For 11 films that contain gallium, I calculated the minimum direct gap, ionisation energy and electron affinity with r2SCAN+rVV10 in VASP 6.6.1. The results are in the table below. Before these calculations, the structures were relaxed with PBEsol.

```
crystal         crystal structure                     film  minimum direct gap (eV)  ionisation energy (eV)  electron affinity (eV)
Ga5Sb4As(010)                  Cm                    8.5 Å                    1.079                    4.82                   3.980
GaAs(110)                       –  10 Å, As at the surface                    1.434                    5.22                   4.208
GaInSb2(11-20)               P3m1                    4.5 Å                    1.465                    5.26                   3.791
Ga2AsN(11-20)                P3m1                    5.4 Å                    1.196                    5.27                   4.473
AlGaInP3(010)                Imm2                    7.9 Å                    1.872                    5.63                   4.184
GaInSe2(100)               Pmn2_1                    4.0 Å                    1.407                    5.67                   4.434
GaN(10-10)               wurtzite                    5.5 Å                    2.243                    5.98                   3.745
GaAgSeS(010)                   Cc                   12.3 Å                    1.732                    5.98                   4.273
Li2AlGaO4(010)               C2/m                    7.1 Å                    3.179                    6.10                   2.924
GaBiO3(11-20)                 R3c                    8.3 Å                    2.638                    6.68                   4.041
Ga2O3(100)                   C2/m                   17.9 Å                    2.878                    7.40                   4.530
```

The minimum direct gap ranges from 1.079 eV for Ga5Sb4As(010) to 3.179 eV for Li2AlGaO4(010). There is a general tendency for the minimum direct gap to be larger where the ionisation energy is higher. This does not hold for Ga2AsN(11-20) and GaAs(110). The ionisation energy of Ga2AsN(11-20) is higher, at 5.27 eV against 5.22 eV, but its minimum direct gap is smaller, at 1.196 eV against 1.434 eV. Another exception is GaInSe2(100), whose ionisation energy of 5.67 eV is higher than that of GaInSb2(11-20) (5.26 eV), while its minimum direct gap (1.407 eV) is nonetheless smaller than the value for GaInSb2(11-20) (1.465 eV). Taking separately the 3 crystals that contain oxygen, I find a mean minimum direct gap of 2.898 eV, compared with 1.554 eV for the other crystals.